Computed mean nearest-neighbour distance, Fermi velocity and formation energy for crystals that contain gallium

In GPAW, with LDA, the mean nearest-neighbour distance, Fermi velocity and formation energy were calculated for 7 crystals that contain gallium, and the table reports the results.

```
crystal           mean nearest-neighbour distance (Å)  mean Fermi velocity (×10⁵ m/s)  formation energy (eV/atom)
GaS (rock salt)                                2.5668                           9.312                     -0.5688
Li2GaPd (F-43m)                                2.5753                           8.782                     -0.5696
ScGa2 (P6/mmm)                                 2.6048                           5.675                     -0.6336
GaAs (rock salt)                               2.6353                           9.790                     -0.0625
TiGa2Ag (P-6m2)                                2.7177                           3.762                     -0.2585
TiNbGa2 (Pmmm)                                 2.7384                           4.687                     -0.4294
Ca3Ga (Fm-3m)                                  3.2947                           3.587                     -0.1556
```

- Crystals with a larger mean nearest-neighbour distance mostly have a lower Fermi velocity.
- An exception is GaAs against Li2GaPd: GaAs has the larger mean nearest-neighbour distance of the two (2.6353 Å against 2.5753 Å), yet its Fermi velocity of 9.790 ×10⁵ m/s is higher than that of Li2GaPd (8.782 ×10⁵ m/s).
- Among these crystals, GaAs has the highest Fermi velocity, at 9.790 ×10⁵ m/s, while Ca3Ga has the lowest, at 3.587 ×10⁵ m/s.